This memo covers 8 point defects in crystals that contain tellurium. Their distance to the site's neighbours and substitution energy were calculated with the unnamed plane-wave code using r2SCAN, and the results are tabulated below.

| crystal | crystal structure | defect | mean distance to neighbours (Å) | substitution energy (eV) |
|---|---|---|---|---|
| Al2CuAgTe4 | I-4 | Bi-doped, cell of 32 atoms | 2.72 | 1.79 |
| GaCuTe2 | R3m | Pb-doped, cell of 28 atoms | 3.06 | 1.09 |
| Sc2Ge2Te4Se | Cm | Zn-doped, cell of 36 atoms | 2.96 | 3.09 |
| La4InTe3 | I4/mmm | Zn-doped, cell of 32 atoms | 3.18 | 0.95 |
| CdHg2Te3 | C2 | Mg-doped, cell of 24 atoms | 2.79 | -1.39 |
| In3AgP2Te2 | P-4m2 | Pb-doped, cell of 32 atoms | 2.86 | 1.26 |
| AgInTe2 | I-42d | Se-doped, cell of 32 atoms | 2.67 | -0.25 |
| ScInTe2 | R3m | Bi-doped, cell of 28 atoms | 3.03 | 1.63 |

For distance to the site's neighbours, the extremes are Zn-doped La4InTe3 at 3.18 Å and Se-doped AgInTe2 at 2.67 Å, the former being the largest and the latter the smallest in the table. Comparing distance to the site's neighbours with substitution energy across the table shows no obvious pattern. For the 3 entries that contain silver, the mean distance to the site's neighbours is 2.75 Å. The remaining entries have a mean of 3.00 Å.